# Table of density, lattice parameter c and lattice parameter b for crystals of space group Pmc2_1 that contain phosphorus

SevenNet-l3i5 calculations in SevenNet 0.13.0 give the density, lattice parameter c and lattice parameter b of the 7 crystals of space group Pmc2_1 that contain phosphorus listed here.

| crystal | density (g/cm³) | c (Å) | b (Å) |
|---|---|---|---|
| Fe2SiP | 6.2 | 5.2707 | 5.890 |
| AlGaPN | 3.9 | 5.7179 | 6.083 |
| Ru2SiP | 7.9 | 5.6107 | 6.376 |
| Ru2AsP | 8.6 | 5.7197 | 6.646 |
| In2PN | 5.5 | 6.3133 | 6.706 |
| GaAlP2 | 3.2 | 6.3759 | 6.730 |
| AlInP2 | 3.6 | 6.6405 | 7.047 |

The largest lattice parameter b in the table belongs to AlInP2, 7.047 Å, the smallest to Fe2SiP, 5.890 Å. The lattice parameter b mostly rises with the lattice parameter c: a larger lattice parameter c tends to mean a larger lattice parameter b. AlGaPN and Ru2SiP run against this: AlGaPN has the larger lattice parameter c (5.7179 Å against 5.6107 Å), yet its lattice parameter b is smaller (6.083 Å against 6.376 Å).